**Data: Poisson's ratio and mean nearest-neighbour distance of crystals of two elements**

Calculated Poisson's ratio and mean nearest-neighbour distance of 9 crystals of two elements are given below. Method: r2SCAN+rVV10. Program: VASP.

```
crystal	structure	Poisson's ratio	mean nearest-neighbour distance (Å)
WSe2	P6_3/mmc	0.2078	2.529
GaSb	zinc blende	0.2566	2.646
TiAs	rock salt	0.2591	2.583
TaRu3	Cu3Au type	0.3016	2.736
WS2	Pa-3	0.3231	2.416
ZrNi3	Cu3Au type	0.3395	2.622
Al2Ru	antifluorite	0.3533	2.517
ScN	zinc blende	0.3601	2.111
Fe4N	Pm-3m	0.4459	2.052
```

Poisson's ratio: maximum 0.4459 (Fe4N), minimum 0.2078 (WSe2). Crystals with a larger mean nearest-neighbour distance mostly have a lower Poisson's ratio. TaRu3 and WSe2 depart from this. The mean nearest-neighbour distance of TaRu3 is larger (2.736 Å against 2.529 Å), but its Poisson's ratio is higher (0.3016 against 0.2078). Although WSe2 and Al2Ru are nearly equal in mean nearest-neighbour distance, at 2.529 Å and 2.517 Å, their Poisson's ratio differs clearly, at 0.2078 and 0.3533.